Listed below are 7 films that contain sulfur with their electron affinity and band gap. All values were computed with optB88-vdW using SIESTA.

| crystal | crystal structure | film | electron affinity (eV) | band gap (eV) |
|---|---|---|---|---|
| SrCa2S3(001) | – | 9 Å, Ca at the surface | 2.257 | 2.6 |
| SrS(001) | – | 9 Å, Sr at the surface | 1.665 | 2.5 |
| Ba2SrS3(001) | – | 9 Å, Ba at the surface | 1.149 | 2.1 |
| NaBiS2(11-20) | R-3m | 8.1 Å | 3.136 | 1.7 |
| SrPb2S3(001) | – | 9 Å, Pb at the surface | 3.444 | 1.0 |
| Cd3Te2S(110) | – | 14 Å, S at the surface | 4.488 | 0.8 |
| ZrSnS4(110) | Imma | 7.7 Å | 5.492 | 0.7 |

No crystal in the table exceeds the band gap of SrCa2S3(001), which is 2.6 eV. None falls below that of ZrSnS4(110), which is 0.7 eV. A larger band gap generally goes with a smaller electron affinity. Compare SrCa2S3(001) and Ba2SrS3(001). The band gap is larger for SrCa2S3(001) (2.6 eV) than for Ba2SrS3(001) (2.1 eV), while the electron affinity is larger for SrCa2S3(001) (2.257 eV) than for Ba2SrS3(001) (1.149 eV).